Sheets that contain sulfur: ionisation energy and electron affinity

I calculated the ionisation energy and electron affinity of 8 sheets that contain sulfur with PBEsol+D3(BJ) in GPAW, and the table below lists the results. All geometries come from an earlier relaxation with PBE+D3(BJ).

```json
[
  {"crystal": "SnS2", "form": "3 layers", "ionisation energy (eV)": 6.66, "electron affinity (eV)": 5.271},
  {"crystal": "BiSbS3", "form": "single layer", "ionisation energy (eV)": 5.95, "electron affinity (eV)": 5.238},
  {"crystal": "SnSeS", "form": "2 layers", "ionisation energy (eV)": 5.94, "electron affinity (eV)": 5.195},
  {"crystal": "Sb2S3", "form": "3 layers", "ionisation energy (eV)": 5.80, "electron affinity (eV)": 4.989},
  {"crystal": "Bi2Sb2Te3S3", "form": "single layer", "ionisation energy (eV)": 5.35, "electron affinity (eV)": 4.601},
  {"crystal": "CaBiS2F", "form": "single layer", "ionisation energy (eV)": 4.97, "electron affinity (eV)": 4.304},
  {"crystal": "Ga2SeS", "form": "2 layers", "ionisation energy (eV)": 5.73, "electron affinity (eV)": 4.049},
  {"crystal": "As2S3", "form": "single layer", "ionisation energy (eV)": 5.39, "electron affinity (eV)": 3.238}
]
```

I get the lowest ionisation energy for CaBiS2F (4.97 eV) and the highest ionisation energy for SnS2 (6.66 eV). I see a tendency for the electron affinity to be larger where the ionisation energy is higher. Compare Ga2SeS and Bi2Sb2Te3S3. The ionisation energy of Ga2SeS is higher (5.73 eV against 5.35 eV), and still its electron affinity is smaller (4.049 eV against 4.601 eV). I split the table: the 3 crystals that contain bismuth average 5.42 eV in ionisation energy, the remaining ones 5.90 eV. For Bi2Sb2Te3S3 and As2S3 the ionisation energy is almost the same (5.35 eV, 5.39 eV). The electron affinity is not: 4.601 eV for Bi2Sb2Te3S3, 3.238 eV for As2S3.